**Crystals that contain lutetium: minimum direct gaps**

Calculations with PBE in Quantum ESPRESSO gave the minimum direct gaps listed here. The table holds 17 crystals that contain lutetium. Before these calculations, the structures had been relaxed with PBEsol. Unlike the other columns, the mean atomic mass is not computed. The formula gives it. These results say nothing about whether each crystal can be made. Some of them exist only on paper.

| crystal | minimum direct gap (eV) | mean atomic mass (u) |
|---|---|---|
| LaLu2YO6 (P4/mmm) | 2.059 | 67.4 |
| LuYTa2O8 (P2) | 4.474 | 62.8 |
| LaLuAl2O6 (R32) | 5.048 | 46.4 |
| LuF3 (P-3c1) | 8.244 | 58.0 |
| Lu2Sn2O7 (Fd-3m) | 2.832 | 63.6 |
| LuAlO3 (P2_1/m) | 3.909 | 50.0 |
| Lu8Te3SO8 (P4/mmm) | 1.314 | 97.1 |
| LuScO3 (P2_1/m) | 4.169 | 53.6 |
| LaLuO3 (I4/mcm) | 3.030 | 72.4 |
| LaLuO3 (P2_1/m) | 4.209 | 72.4 |
| Lu2YBiO6 (P4/mmm) | 0.480 | 74.4 |
| LuGaN2 (R-3m) | 2.201 | 68.2 |
| LuYO3 (I4/mcm) | 2.623 | 62.4 |
| LuAlGa2O6 (Cm) | 3.037 | 43.7 |
| LuScAl2O6 (P-3m1) | 4.393 | 37.0 |
| LuScTa2O8 (P2) | 4.269 | 59.2 |
| LuAlO3 (R3c) | 5.479 | 50.0 |

LuF3 has the largest minimum direct gap, at 8.244 eV. Lu2YBiO6 has the smallest, at 0.480 eV. Crystals with a larger minimum direct gap mostly have a lower mean atomic mass. Compare LuYTa2O8 with LuAlGa2O6. LuYTa2O8 has the larger minimum direct gap: 4.474 eV against 3.037 eV. Its mean atomic mass is higher, though: 62.8 u against 43.7 u. For the 4 crystals that contain yttrium, the mean minimum direct gap comes to 2.409 eV. For all other crystals, it comes to 4.010 eV. LuYTa2O8 and LuScAl2O6 have nearly the same minimum direct gap: 4.474 eV and 4.393 eV. Their mean atomic mass differs clearly: 62.8 u against 37.0 u.